This table gives calculated density of states near the Fermi level and defect formation energy of 16 point defects in crystals that contain calcium. The calculations were done with PBE in Quantum ESPRESSO.

| crystal | crystal structure | defect | DOS within 0.4 eV of the Fermi level (states/eV per atom) | defect formation energy (eV) |
|---|---|---|---|---|
| CaAl2 | cubic Laves | C interstitial, cell of 25 atoms | 0.43 | 1.572 |
| CaMnSi | P4/nmm | Ca vacancy, cell of 23 atoms | 0.76 | 2.407 |
| Ca2SnPCl3 | P4/mmm | Cu interstitial, cell of 29 atoms | 0.17 | 2.983 |
| CaGa2GeTe | P6_3mc | O interstitial, cell of 31 atoms | 0.10 | -3.556 |
| CaIrO3 | Cmcm | O vacancy (4-fold site), cell of 29 atoms | 0.51 | 3.556 |
| CaPt3O4 | Pm-3n | Pt-on-Ca antisite, cell of 32 atoms | 0.36 | 8.947 |
| CaAl2Si2 | P-3m1 | Si vacancy, +1% biaxial strain in the (0001) plane, cell of 29 atoms | 0.22 | 1.777 |
| CaAg | Cmcm | Ca vacancy, cell of 23 atoms | 0.53 | 1.868 |
| CaCuO2 | P4/mmm | Ca vacancy, cell of 31 atoms | 0.33 | 6.724 |
| CaZn2BiAs | P3m1 | Bi interstitial, cell of 31 atoms | 0.17 | 2.653 |
| CaBe2Ge2 | P4/nmm | Ca vacancy, cell of 29 atoms | 0.20 | 2.843 |
| BaCaNb2O6 | Amm2 | O vacancy (6-fold site), cell of 29 atoms | 0.29 | 6.060 |
| CaLiMg2 | P4/mmm | B interstitial, cell of 33 atoms | 0.61 | 1.161 |
| CaPt2 | cubic Laves | Ca vacancy, cell of 23 atoms | 0.54 | 2.326 |
| SrCaCu2O4 | P4/mmm | Ca-on-Sr antisite, cell of 32 atoms | 0.19 | -0.148 |
| CaRu2Ge2 | I4/mmm | Ca-on-Ru antisite, cell of 25 atoms | 0.58 | 1.910 |

At 0.76 states/eV per atom, the density of states near the Fermi level of the Ca vacancy in CaMnSi is the highest in the table. At 0.10 states/eV per atom, that of the O interstitial in CaGa2GeTe is the lowest. Knowing the density of states near the Fermi level of a crystal in this table says little about its defect formation energy. Only neutral defects are considered, and the reference for exchanged atoms is the pure elements.